Overview of the calculated minimum optical phonon frequency, maximum zone-centre phonon frequency without LO shift and effective electron mass of crystals that contain oxygen

Calculations with PBE in the unnamed code were carried out for 10 crystals that contain oxygen. The resulting minimum optical phonon frequency, maximum zone-centre phonon frequency without LO shift and effective electron mass are summarized in the table.

| crystal | min. optical phonon at Γ (cm⁻¹) | max. phonon at Γ, no LO shift (cm⁻¹) | electron mass (mₑ) |
|---|---|---|---|
| ZnGeO2 (P3m1) | 47.3 | 519.6 | 0.344 |
| MgZnO2 (Pmn2_1) | 78.2 | 599.3 | 0.270 |
| ScZn4InO7 (P6_3/mmc) | 27.3 | 643.2 | 0.212 |
| Be3HgO4 (I-42m) | 142.1 | 668.0 | 0.302 |
| ScGaO3 (Cm) | 55.8 | 716.3 | 0.403 |
| ScAl2InO6 (P2_1/c) | −79.2 | 768.8 | 0.363 |
| K2TaNbO6 (P4/mmm) | −215.7 | 785.8 | 0.410 |
| HfTiSi2O8 (Immm) | 74.1 | 844.7 | 0.798 |
| ZnSiO3 (C2/m) | 105.2 | 878.9 | 0.386 |
| LuVO4 (I4_1/amd) | 99.2 | 883.0 | 1.163 |

Crystals with a higher maximum zone-centre phonon frequency without LO shift tend to have a larger effective electron mass as well. An exception to this tendency is provided by ScZn4InO7 and ZnGeO2: ScZn4InO7 has the higher maximum zone-centre phonon frequency without LO shift of the two (643.2 cm⁻¹ against 519.6 cm⁻¹), yet its effective electron mass (0.212 mₑ) is smaller than that of ZnGeO2 (0.344 mₑ).

Despite almost equal maximum zone-centre phonon frequencies without LO shift, 878.9 cm⁻¹ for ZnSiO3 and 883.0 cm⁻¹ for LuVO4, the two differ markedly in effective electron mass: 0.386 mₑ against 1.163 mₑ. For the remaining crystals the mean effective electron mass is 0.573 mₑ, whereas for the 4 crystals that contain zinc it is 0.303 mₑ. Where a negative frequency appears in the table, an imaginary mode is indicated, and the structure cannot be regarded as stable in this form.